## The band gap and surface energy of films with (11-20) faces

For each of 11 films with (11-20) faces, the table gives the band gap and surface energy as calculated with PBE in VASP.

```
crystal          crystal structure   film  band gap (eV)  surface energy (J/m²)
CdS(11-20)                wurtzite  4.2 Å           2.35                    0.3
Cd4Te3Se(11-20)                R3m  6.9 Å           1.41                    0.2
Al3Sb2As(11-20)               P3m1  8.6 Å           0.86                    0.5
Ge2Sn3C(11-20)                P3m1  4.1 Å           0.42                    0.4
Co2PBr(11-20)                P-6m2  8.1 Å           0.00                    0.5
CuAuSn2(11-20)               P-6m2  4.3 Å           0.00                    0.6
CuRu3(11-20)                 P-6m2  5.4 Å           0.00                    2.8
HfTiSbP(11-20)              P6_3mc  9.3 Å           0.00                    1.5
TaSiC2(11-20)               P6_3mc  6.4 Å           0.00                    1.8
Zr2CN(11-20)                  R-3m  4.9 Å           0.00                    3.1
CoAuAs2(11-20)               P-3m1  5.8 Å           0.00                    0.8
```

- There is a general tendency for a higher surface energy to be accompanied by a smaller band gap.
- CdS(11-20) is an exception: its surface energy is higher than that of Cd4Te3Se(11-20) (0.3 J/m² against 0.2 J/m²), yet its band gap is larger (2.35 eV against 1.41 eV).
- Of the crystals listed, Zr2CN(11-20) has the highest surface energy (3.1 J/m²) and Cd4Te3Se(11-20) the lowest surface energy (0.2 J/m²).